# Calculated defect formation energy, outward shift of the neighbours and gap between filled and empty levels of point defects in crystals that contain platinum

The defect formation energy, outward shift of the neighbours and gap between filled and empty levels shown here for 10 point defects in crystals that contain platinum are calculated values. VASP 6.6.1 was used, with r2SCAN as the method.

```
crystal   crystal structure                                                      defect  defect formation energy (eV)  mean outward shift of neighbours (Å)  gap between filled and empty levels (eV)
PtP2                   Pa-3                                Pt vacancy, cell of 23 atoms                           4.5                                 -0.05                                     0.000
Cs2PtC2               P-3m1                                 C vacancy, cell of 29 atoms                           4.1                                 -0.21                                     0.875
Li2PtH4              I4/mmm                                Li vacancy, cell of 27 atoms                           4.1                                  0.11                                     0.000
ZnPt3O6                Cmmm                  Pt vacancy (4-fold site), cell of 29 atoms                           3.0                                 -0.02                                     0.000
KPt2S3                 R-3m                          Pt-on-S antisite, cell of 24 atoms                           2.7                                  0.03                                     1.345
PtO2                   Pnnm                                Pt vacancy, cell of 23 atoms                           2.6                                 -0.03                                     0.000
ScPtSb         half-Heusler                                Pt vacancy, cell of 23 atoms                           2.4                                 -0.07                                     0.323
PtSbAs                P2_13                         Pt-on-As antisite, cell of 48 atoms                           1.8                                  0.04                                     0.000
PdPt3S4                Fmmm           Pd-on-Pt antisite (site 2 of 2), cell of 24 atoms                           0.1                                  0.01                                     0.309
PtSnSeS3               Ima2  Se-on-S antisite (next to 2 Pt and 1 Sn), cell of 24 atoms                           0.1                                  0.02                                     0.631
```

No clear relation between defect formation energy and gap between filled and empty levels is seen in this table. Among the listed crystals, 3 contain sulfur. Their mean gap between filled and empty levels is 0.762 eV, against 0.171 eV for the others. The defects are neutral, and their energies refer to atoms exchanged with the pure elements.